Crystals that contain oxygen, density of states near the Fermi level and net spin moment per atom

For 6 crystals that contain oxygen I calculated the density of states near the Fermi level and net spin moment per atom with LDA, running the calculations in Quantum ESPRESSO 7.5. The table lists the results. The geometries were relaxed with rev-vdW-DF2 in a separate step before I ran these calculations.

| crystal | structure | DOS within 0.2 eV of the Fermi level (states/eV per atom) | net moment per atom (μB) |
|---|---|---|---|
| FeClO | Pmmn | 1.08 | 1.307 |
| CoIrSb2O6 | P4mm | 0.56 | 0.209 |
| CoH2O2 | P-3m1 | 0.90 | 0.600 |
| CuSn3O4 | P4/mmm | 0.50 | 0.000 |
| Cr2GePbO6 | P4mm | 0.41 | 0.400 |
| Ni2SBr2O | Pmm2 | 0.55 | 0.046 |

In this table FeClO reaches the largest net spin moment per atom, 1.307 μB, while CuSn3O4 has the smallest net spin moment per atom, 0.000 μB. On the whole, a larger net spin moment per atom goes with a higher density of states near the Fermi level in this table. This does not hold for Cr2GePbO6 and Ni2SBr2O: Cr2GePbO6 has the larger net spin moment per atom of the two, 0.400 μB against 0.046 μB, and still the lower density of states near the Fermi level, 0.41 states/eV per atom against 0.55 states/eV per atom.